## Minimum direct gap, ionisation energy and electron affinity calculated for films that contain silicon

Using GPAW with PBE, we computed the minimum direct gap, ionisation energy and electron affinity of 11 films that contain silicon. The results are listed in the table. For the geometry, structures that had previously been relaxed with PBEsol were used.

| crystal | crystal structure | film | minimum direct gap (eV) | ionisation energy (eV) | electron affinity (eV) |
|---|---|---|---|---|---|
| HfSiC2(11-20) | R3m | 6.6 Å | 0.86 | 3.792 | 3.0 |
| NaSi2(001) | P4_132 | 6.4 Å | 0.22 | 4.122 | 3.9 |
| Si2GeSn(11-20) | R3m | 8.1 Å, H-capped | 1.11 | 4.576 | 3.5 |
| ZrSi3O8(010) | Cmmm | 9.5 Å | 2.06 | 6.586 | 4.5 |
| Si5Ge(010) | Imm2 | 5.8 Å, H-capped | 1.47 | 4.729 | 3.3 |
| ZnSiS3(010) | Cc | 5.6 Å | 1.70 | 6.144 | 4.5 |
| SiGeO4(100) | Pmn2_1 | 8.3 Å | 1.17 | 6.844 | 5.7 |
| Si3SO5(110) | – | 11 Å, S at the surface | 3.37 | 6.761 | 3.4 |
| ZrSiC2(10-10) | P6_3mc | 14.2 Å | 0.33 | 3.198 | 3.0 |
| Si5C(100) | I-4m2 | 3.6 Å, H-capped | 1.00 | 4.269 | 3.3 |
| TiSi3C4(11-20) | P3m1 | 7.8 Å | 0.80 | 4.833 | 4.1 |

The largest minimum direct gap in the table was found for Si3SO5(110), at 3.37 eV, while the smallest minimum direct gap was that of NaSi2(001), at 0.22 eV. When the crystals were compared, those with a larger minimum direct gap mostly also had a higher ionisation energy. An exception to this was Si2GeSn(11-20): its minimum direct gap (1.11 eV) was larger than that of TiSi3C4(11-20) (0.80 eV), but its ionisation energy (4.576 eV) was lower than that of TiSi3C4(11-20) (4.833 eV).